For 10 crystals of space group P-4m2 I computed the volume per atom, elastic constant C44, longitudinal speed of sound and density with MACE-MPA-0. The calculations were carried out in MACE 0.3.16, and the table summarizes the results.

```
crystal,volume per atom (Å³),C44 (GPa),longitudinal speed of sound (km/s),density (g/cm³)
NbGe2Sn,27.699,5,3.4,5.35
Al2BiAs,27.836,27,3.9,5.04
Al2SbAs,26.355,38,5.0,3.95
AlInAs2,26.328,39,4.6,4.60
Ga2AsP,22.203,52,5.4,4.59
Fe3Co2Cu7,11.939,95,5.2,8.46
Fe3Co2Pt7,14.259,126,4.8,16.02
Fe2Co2Ni7Cu,11.193,132,6.1,8.70
TiCo3Rh3Mo,13.214,138,6.3,9.89
Co3Ni3PtW,11.998,140,5.4,12.66
```

Of the crystals in the table, Co3Ni3PtW has the highest elastic constant C44, 140 GPa, and NbGe2Sn has the lowest, 5 GPa. Crystals with a higher elastic constant C44 tend to have a smaller volume per atom, although the trend is not strict. I find a departure from this tendency in TiCo3Rh3Mo and Fe3Co2Cu7. The elastic constant C44 is 138 GPa for TiCo3Rh3Mo and 95 GPa for Fe3Co2Cu7, so it is higher for TiCo3Rh3Mo, yet the volume per atom of TiCo3Rh3Mo, 13.214 Å³, is larger than the 11.939 Å³ of Fe3Co2Cu7. The comparison of Co3Ni3PtW with Fe2Co2Ni7Cu runs against the tendency too: the elastic constant C44 is higher for Co3Ni3PtW (140 GPa) than for Fe2Co2Ni7Cu (132 GPa), but the volume per atom of Co3Ni3PtW (11.998 Å³) is larger than the 11.193 Å³ I calculate for Fe2Co2Ni7Cu. Of the crystals in the table, 5 contain cobalt. Their elastic constant C44 averages 126 GPa, against 32 GPa for all others.